# Effective electron mass, effective hole mass and density of crystals that contain nitrogen

The table below lists 13 crystals that contain nitrogen. For each crystal it gives the effective electron mass, effective hole mass and density. All values were calculated with SCAN in GPAW.

| crystal | structure | electron mass (mₑ) | hole mass (mₑ) | density (g/cm³) |
|---|---|---|---|---|
| KNO3 | R3m | 2.6 | 3.36 | 2.268 |
| NaNbN2 | R-3m | 0.6 | 0.35 | 5.044 |
| RbN3 | P4/mmm | 0.6 | 2.13 | 2.778 |
| NaTaN2 | R-3m | 0.6 | 0.36 | 8.142 |
| AlBN2 | P3m1 | 0.5 | 0.78 | 3.330 |
| BN | wurtzite | 0.4 | 0.66 | 3.516 |
| CaTaNO2 | P4/mmm | 0.4 | 0.30 | 6.985 |
| BaTaNO2 | P4/mmm | 0.4 | 0.30 | 8.775 |
| GaBN2 | P3m1 | 0.3 | 0.66 | 5.117 |
| GaAlN2 | P3m1 | 0.2 | 0.68 | 4.681 |
| NaSbN2 | R-3m | 0.2 | 1.77 | 5.765 |
| InBN2 | P3m1 | 0.2 | 0.42 | 6.119 |
| GaInN2 | P3m1 | 0.1 | 0.23 | 6.528 |

Let us start with the density. BaTaNO2 has the highest density in the table, at 8.775 g/cm³. KNO3 has the lowest, at 2.268 g/cm³. Now compare the effective hole mass with the density. Crystals with a larger effective hole mass mostly have a lower density. This is a tendency, not a strict rule. Take NaSbN2 and BN as a counterexample. Their effective hole mass values are 1.77 mₑ and 0.66 mₑ. Their density values are 5.765 g/cm³ and 3.516 g/cm³. So NaSbN2 has the larger effective hole mass, but its density is higher.